### Films with (100) faces compared by mean nearest-neighbour distance and surface energy

The mean nearest-neighbour distance and surface energy of 6 films with (100) faces were calculated with PET-MAD-S 1.6 in UPET and are gathered in the table that follows.

| crystal | crystal structure | film | mean nearest-neighbour distance (Å) | surface energy (J/m²) |
|---|---|---|---|---|
| YB4(100) | P4/mbm | 10.6 Å | 1.88 | 2.506 |
| TiCu(100) | P4/nmm | 4.7 Å | 2.57 | 2.334 |
| ZrTiSi2Ge2(100) | C2 | 10.9 Å | 2.59 | 1.425 |
| CaSn(100) | Cmcm | 9.6 Å | 3.04 | 0.970 |
| NaAlSi(100) | P4/nmm | 12.3 Å | 2.71 | 0.698 |
| In4CuAg(100) | I422 | 6.8 Å | 2.71 | 0.569 |

- The mean nearest-neighbour distance ranges from 1.88 Å for YB4(100) to 3.04 Å for CaSn(100).
- Crystals with a higher surface energy tend to have a smaller mean nearest-neighbour distance, though the trend is not strict.
- Among the crystals that break the pattern are CaSn(100) and In4CuAg(100), where a higher surface energy for CaSn(100) (0.970 J/m² against 0.569 J/m²) goes with a larger mean nearest-neighbour distance (3.04 Å against 2.71 Å).